Germanium-doped crystals: calculated maximum atomic spin moment and substitution energy

For 17 germanium-doped crystals, the maximum atomic spin moment and substitution energy were calculated with r2SCAN in VASP 6.6.1. The values are collected in the following table.

| crystal | crystal structure | defect | max. spin moment of an atom (μB) | substitution energy (eV) |
|---|---|---|---|---|
| AlN | rock salt | Ge-doped, cell of 54 atoms | 0.31 | 12.2 |
| KNbO3 | Amm2 | Ge-doped, cell of 40 atoms | 0.14 | 7.1 |
| ScAlO3 | R3c | Ge-doped, cell of 40 atoms | 0.35 | 6.6 |
| ScAl2GaO6 | R3 | Ge-doped, cell of 40 atoms | 0.33 | 6.2 |
| Ba3Nb2O8 | R-3m | Ge-doped, cell of 26 atoms | 0.33 | 6.2 |
| Al3GaIn2N6 | P3m1 | Ge-doped, cell of 36 atoms | 0.30 | 5.2 |
| BPO4 | I-4 | Ge-doped, cell of 30 atoms | 0.32 | 5.0 |
| MnCN2 | R-3m | Ge-doped, cell of 32 atoms | 4.47 | 4.9 |
| TaVO5 | P4/nmm | Ge-doped, cell of 28 atoms | 0.09 | 4.9 |
| MgSe | zinc blende | Ge-doped, cell of 54 atoms | 0.60 | 3.4 |
| In2Si2O7 | C2/m | Ge-doped, cell of 33 atoms | 0.37 | 2.7 |
| KPTeH2O3 | Cm | Ge-doped, cell of 32 atoms | 0.16 | 1.6 |
| Mg2InPN4 | Pmn2_1 | Ge-doped, cell of 64 atoms | 0.23 | 1.4 |
| P | – | Ge-doped, sheet, cell of 32 atoms | 0.23 | 1.1 |
| BiAs2S4 | P1 | Ge-doped, cell of 28 atoms | 0.18 | 0.6 |
| AlFeCo2 | Heusler | Ge-doped, cell of 32 atoms | 2.93 | 0.5 |
| Fe | fcc | Ge-doped, cell of 27 atoms | 2.86 | -0.5 |

Among these crystals, Ge-doped MnCN2 has the largest maximum atomic spin moment, at 4.47 μB, and Ge-doped TaVO5 the smallest, at 0.09 μB. Here the substitution energy varies without clear regard to the maximum atomic spin moment. Only neutral defects are considered, and their energies assume atoms exchanged with the pure elements.